**Table of surface energy and mean nearest-neighbour distance for films with (001) faces**

For 14 films with (001) faces, the surface energy and mean nearest-neighbour distance were calculated with PET-OMAD-S, using UPET, and the results are collected in the following table.

\begin{tabular}{lrrrr}
\hline
crystal & crystal structure & film & surface energy (J/m²) & mean nearest-neighbour distance (Å) \\
\hline
ScN(001) & rock salt & 11.2 Å & 1.361 & 2.1869 \\
InI(001) & Cmcm & 14.1 Å & 0.184 & 3.1851 \\
Zr2HfN3(001) & Immm & 9.6 Å & 2.685 & 2.1874 \\
NbPdSi(001) & Pnma & 11.2 Å & 2.335 & 2.4920 \\
HfGe2(001) & Cmcm & 9.4 Å & 1.368 & 2.6275 \\
TiRuSi(001) & Pnma & 7.2 Å & 2.398 & 2.3968 \\
Mo(001) & bcc & 7.9 Å & 3.608 & 2.6330 \\
Sc2InN3(001) & Immm & 14.4 Å & 2.719 & 2.1726 \\
ZrC(001) & rock salt & 11.8 Å & 1.804 & 2.2789 \\
ZrSiO4(001) & I4\_1/a & 13.1 Å & 1.053 & 1.7357 \\
TiN(001) & rock salt & 8.5 Å & 1.363 & 2.0429 \\
MgS(001) & rock salt & 10.4 Å & 0.444 & 2.5473 \\
TiB(001) & Pnma & 9.1 Å & 3.095 & 2.0154 \\
TiAl2(001) & I4\_1/amd & 18.2 Å & 1.690 & 2.7130 \\
\hline
\end{tabular}

The mean nearest-neighbour distance does not follow the surface energy in any evident way here. With surface energy values of 1.368 J/m² and 1.363 J/m², HfGe2(001) and TiN(001) are close in this respect. Their mean nearest-neighbour distances, 2.6275 Å and 2.0429 Å, are not. The surface energy is highest for Mo(001), at 3.608 J/m², and lowest for InI(001), at 0.184 J/m².